Minimum direct gaps in a set of crystals of three elements

We calculated the minimum direct gaps of 14 crystals of three elements with rSCAN, using VASP 6.6.1. The results are summarized in the table. These calculations start from structures that had already been relaxed with LDA. Mean atomic masses are derived from the formulas and are not outputs of the calculations.

```
crystal   structure  mean atomic mass (u)  minimum direct gap (eV)
Cs2TeCl6      Fm-3m                    67                     2.91
YTaO4         P-4m2                    56                     3.33
LaYO3        P2_1/m                    55                     4.61
Al3BAs4         R3m                    49                     0.65
YScN2        P4/mmm                    40                     0.34
Sc2SeO2      I4/mmm                    40                     2.53
InHO2          Pa-3                    37                     2.60
Sc4InN5        R-3m                    36                     1.78
NaNbO3          R3c                    33                     3.18
Si3SnO8          C2                    28                     4.26
Si3GeO8          C2                    24                     5.62
Al2CO         P-6m2                    20                     2.53
KNaH2        P4/mmm                    16                     3.11
B3PN2          Imm2                    15                     0.82
```

No clear trend links the mean atomic mass to the minimum direct gap in the data shown.